# Comparison of point defects in crystals that contain titanium by calculated distance to the site's neighbours and change in volume per atom

For 13 point defects in crystals that contain titanium, the distance to the site's neighbours and change in volume per atom were calculated with PET-OMAD-S using UPET 0.3.1, and the results are given in the table.

| crystal | crystal structure | defect | mean distance to neighbours (Å) | change in volume (%) |
|---|---|---|---|---|
| BaTi2As2O | P4/mmm | La-doped, cell of 24 atoms | 3.736 | -2.8 |
| Ti3Ta2Si3 | Ama2 | 25% Sc | 3.040 | 1.9 |
| Ti | Cmmm | 4.17% Hf, +3% biaxial strain in the (10-10) plane | 3.027 | 0.7 |
| Ti3Al2Mo3C4 | P3m1 | 25% Sn | 2.969 | 1.8 |
| Ti3TaSi4 | Pmmm | 25% Sn | 2.898 | 8.3 |
| Ti3Al5 | Pmmm | Sn-doped, cell of 32 atoms | 2.874 | 1.0 |
| Ti2AlGa | Pmmm | 12.5% Ta, +1% biaxial strain in the (001) plane | 2.826 | 0.4 |
| TiAl4Cu | I4/mmm | Pb-doped, cell of 24 atoms | 2.785 | 1.8 |
| ZrTiSi2 | Pmn2_1 | 25% Hf | 2.744 | -0.4 |
| ZrTi3Si4 | Pm | 12.5% Al | 2.659 | 1.6 |
| Ti2CN | R-3m | Mo-doped, cell of 28 atoms | 2.153 | 0.3 |
| TiN | rock salt | 3.7% Sc | 2.144 | 0.6 |
| Ti2O3 | R-3c | 6.25% Zr | 2.110 | 1.5 |

The change in volume per atom is largest for Ti3TaSi4 with 25% Sn (8.3 %) and smallest for La-doped BaTi2As2O (-2.8 %). For the crystals considered here, change in volume per atom and distance to the site's neighbours vary largely independently of each other. The 4 crystals that contain silicon have a mean change in volume per atom of 2.9 %, compared with 0.6 % for the remaining crystals.